The table lists effective electron mass, mean nearest-neighbour distance and minimum direct gap for 15 crystals that contain phosphorus, all calculated with PBEsol in VASP 6.6.1.

```
crystal             electron mass (mₑ)  mean nearest-neighbour distance (Å)  minimum direct gap (eV)
Ga3InTl2P6 (P-4m2)               0.035                                 2.43                      0.3
Si2PN3 (P2_1)                    0.524                                 1.65                      2.3
PbPS3 (P2_1/c)                   0.553                                 2.22                      2.3
Al7GaP8 (Pm)                     0.327                                 2.36                      1.7
Al2PN (Pmc2_1)                   0.243                                 2.03                      0.6
GaIn5P6 (P-4m2)                  0.056                                 2.50                      0.6
B4Sb2AsP (I-42m)                 0.303                                 2.07                      0.7
SrPb2P2O8 (R-3m)                 0.596                                 1.75                      4.0
TaPO5 (C2/c)                     0.828                                 1.65                      3.6
K4ZnP2 (R-3m)                    0.271                                 2.81                      1.1
Ga5SbP4 (I-4m2)                  0.139                                 2.39                      0.7
NbPO5 (C2/c)                     0.851                                 1.65                      3.0
AlGa4P5 (R3m)                    0.385                                 2.36                      1.7
Sn3P4 (P-43m)                    0.284                                 2.54                      0.8
GaB5P6 (P31m)                    0.299                                 1.99                      0.9
```

In most pairs of crystals, the one with the larger effective electron mass also had the larger minimum direct gap. Against this tendency, B4Sb2AsP had a larger effective electron mass than K4ZnP2 (0.303 mₑ and 0.271 mₑ) but a smaller minimum direct gap (0.7 eV and 1.1 eV). These results say nothing about whether each crystal can be made. Some of them exist only on paper.